We calculated the volume per atom and maximum atomic spin moment for 17 crystals that contain nickel and collected the results in the table below. The method was PBE, and the program was VASP. It is common for PBE to give slightly larger volumes than measurement does, and so slightly lower densities.

```json
[
  {"crystal": "Mn2Ni3Pd3N2 (P4mm)", "volume per atom (Å³)": 12.7, "max. spin moment of an atom (μB)": 4.2},
  {"crystal": "MnGa2Ni9 (P4/mmm)", "volume per atom (Å³)": 11.3, "max. spin moment of an atom (μB)": 3.1},
  {"crystal": "FeCoNi5Pt (P4/mmm)", "volume per atom (Å³)": 11.7, "max. spin moment of an atom (μB)": 2.9},
  {"crystal": "Fe2CoNi2 (Imm2)", "volume per atom (Å³)": 11.2, "max. spin moment of an atom (μB)": 2.7},
  {"crystal": "MnFeNi (Cm)", "volume per atom (Å³)": 11.0, "max. spin moment of an atom (μB)": 1.9},
  {"crystal": "CoNi2Pd (P4/mmm)", "volume per atom (Å³)": 12.1, "max. spin moment of an atom (μB)": 1.8},
  {"crystal": "Co2Ni4Pd (R-3m)", "volume per atom (Å³)": 11.7, "max. spin moment of an atom (μB)": 1.8},
  {"crystal": "Ni2AuPd (Pmm2)", "volume per atom (Å³)": 14.1, "max. spin moment of an atom (μB)": 0.7},
  {"crystal": "Ta4Fe3Ni9 (P-6m2)", "volume per atom (Å³)": 12.3, "max. spin moment of an atom (μB)": 0.6},
  {"crystal": "LaNi2Pt3 (Cmmm)", "volume per atom (Å³)": 17.2, "max. spin moment of an atom (μB)": 0.3},
  {"crystal": "Ba3Ni4P4 (Immm)", "volume per atom (Å³)": 22.9, "max. spin moment of an atom (μB)": 0.0},
  {"crystal": "Ni12Sn3Pb (P4/mmm)", "volume per atom (Å³)": 13.1, "max. spin moment of an atom (μB)": 0.0},
  {"crystal": "La3Ni8Si6 (Fmmm)", "volume per atom (Å³)": 15.4, "max. spin moment of an atom (μB)": 0.0},
  {"crystal": "CaAlGa2Ni2 (Cmcm)", "volume per atom (Å³)": 16.6, "max. spin moment of an atom (μB)": 0.0},
  {"crystal": "Sr4Ca3Ni3 (P6_3mc)", "volume per atom (Å³)": 31.8, "max. spin moment of an atom (μB)": 0.0},
  {"crystal": "Cs2NiAs2 (Cmcm)", "volume per atom (Å³)": 33.2, "max. spin moment of an atom (μB)": 0.0},
  {"crystal": "LaNi9Ge4 (I4/mcm)", "volume per atom (Å³)": 13.4, "max. spin moment of an atom (μB)": 0.0}
]
```

Of all the crystals, Cs2NiAs2 had the largest volume per atom (33.2 Å³), while MnFeNi had the smallest (11.0 Å³). Next we compared the maximum atomic spin moment with the volume per atom. Crystals with a larger maximum atomic spin moment mostly had a smaller volume per atom, though not in every case. The trend breaks for Mn2Ni3Pd3N2 and MnFeNi. Although the maximum atomic spin moment of Mn2Ni3Pd3N2 is larger (4.2 μB, compared with 1.9 μB for MnFeNi), the volume per atom of Mn2Ni3Pd3N2 is larger (12.7 Å³, compared with 11.0 Å³).